### A table of density, Young's modulus and elastic constant C11 for crystals with the rock-salt structure

This table lists the density, Young's modulus and elastic constant C11 of 6 crystals with the rock-salt structure. All values were calculated with PET-OMat-S in UPET.

```
crystal,density (g/cm³),Young's modulus (GPa),C11 (GPa)
CaTe,4.25,58.67,83.52
SrTe,4.70,50.41,75.62
MgTe,4.74,77.58,92.63
BaTe,4.94,40.33,65.51
SnS,5.01,63.20,129.47
LuBi,10.47,66.32,117.56
```

There is a trend here. As the elastic constant C11 goes up, the Young's modulus tends to go up too. Expect some exceptions. Here is a case that breaks the rule. SnS has an elastic constant C11 of 129.47 GPa, MgTe one of 92.63 GPa. So the elastic constant C11 is higher for SnS. Its Young's modulus is 63.20 GPa, though, and that is lower than 77.58 GPa for MgTe. In the series MgTe 92.63 GPa, CaTe 83.52 GPa, SrTe 75.62 GPa, BaTe 65.51 GPa, one element moves down its group. With each step the elastic constant C11 gets smaller.